**Comparing band gaps across crystals of three elements**

The band gaps shown below were not measured but calculated, with PBE in VASP, for 7 crystals of three elements. The mean atomic mass in the table is not a result of the calculations. It follows directly from the chemical formula.

| crystal | structure | band gap (eV) | mean atomic mass (u) |
|---|---|---|---|
| ZnMo2Se4 | P3m1 | 0.23 | 81.88 |
| MgCd3S4 | I4/mmm | 0.24 | 61.22 |
| Cs3Pb2S3 | P6/mmm | 0.00 | 113.66 |
| RbZnOs | P4/mmm | 0.00 | 113.69 |
| Hf3SnS8 | P-3m1 | 0.09 | 75.89 |
| CrTlF4 | I4/mmm | 0.35 | 55.39 |
| K3RuW | R-3m | 0.00 | 80.44 |

In most cases, the crystal with the larger band gap of a pair is also the one whose mean atomic mass is lower, so one property tends to fall as the other rises. The comparison of ZnMo2Se4 with Hf3SnS8 goes against the trend. Although ZnMo2Se4 has the larger band gap of the two, 0.23 eV rather than 0.09 eV, its mean atomic mass is higher: 81.88 u against 75.89 u.